The table below lists 16 silver-doped crystals that contain oxygen with their substitution energy, change in volume per atom and distance to the site's neighbours, all calculated with PBEsol in the unnamed plane-wave code.

| crystal | crystal structure | defect | substitution energy (eV) | change in volume (%) | mean distance to neighbours (Å) |
|---|---|---|---|---|---|
| ZnMoO4 | P2/c | Ag-doped, cell of 24 atoms | 3.450 | 3.329 | 2.20 |
| MgMoO4 | C2/m | Ag-doped, cell of 24 atoms | 6.563 | 3.305 | 2.23 |
| MgWO4 | P2/c | Ag-doped, cell of 24 atoms | 6.596 | 3.048 | 2.21 |
| Al2NiO4 | spinel | Ag-doped, cell of 28 atoms | 1.417 | 2.887 | 2.11 |
| MnNiHO3 | Cmc2_1 | Ag-doped, cell of 24 atoms | 3.886 | 2.111 | 2.16 |
| PbTiO3 | P4mm | Ag-doped, cell of 40 atoms | 11.055 | 2.039 | 2.05 |
| ZnO | zinc blende | Ag-doped, cell of 32 atoms | 3.924 | 1.588 | 2.20 |
| Na2Be2O3 | P2_1/c | Ag-doped, cell of 28 atoms | 2.901 | 1.178 | 2.32 |
| Zn5CdO6 | P3m1 | Ag-doped, cell of 48 atoms | 3.802 | 1.027 | 2.20 |
| CoPtO2 | R-3m | Ag-doped, cell of 28 atoms | 0.754 | 0.955 | 2.09 |
| WO3 | P6/mmm | Ag-doped, cell of 24 atoms | 12.676 | 0.921 | 1.99 |
| CaCu2O3 | Pmmn | Ag-doped, cell of 48 atoms | 0.940 | 0.918 | 2.20 |
| YCuO2 | R-3m | Ag-doped, cell of 28 atoms | 0.476 | 0.795 | 2.02 |
| HfTiO4 | F-43m | Ag-doped, cell of 24 atoms | 13.582 | 0.715 | 1.98 |
| CaCuO2 | P4/mmm | Ag-doped, cell of 32 atoms | 6.697 | 0.258 | 2.60 |
| HfPbO3 | R3c | Ag-doped, cell of 30 atoms | 3.307 | -2.268 | 2.62 |

Ag-doped HfTiO4 has the highest substitution energy in the table at 13.582 eV, and Ag-doped YCuO2 the lowest substitution energy at 0.476 eV. There is no clear trend between the distance to the site's neighbours and the substitution energy here. The defect energies are for neutral defects, with atoms exchanged against the pure elements.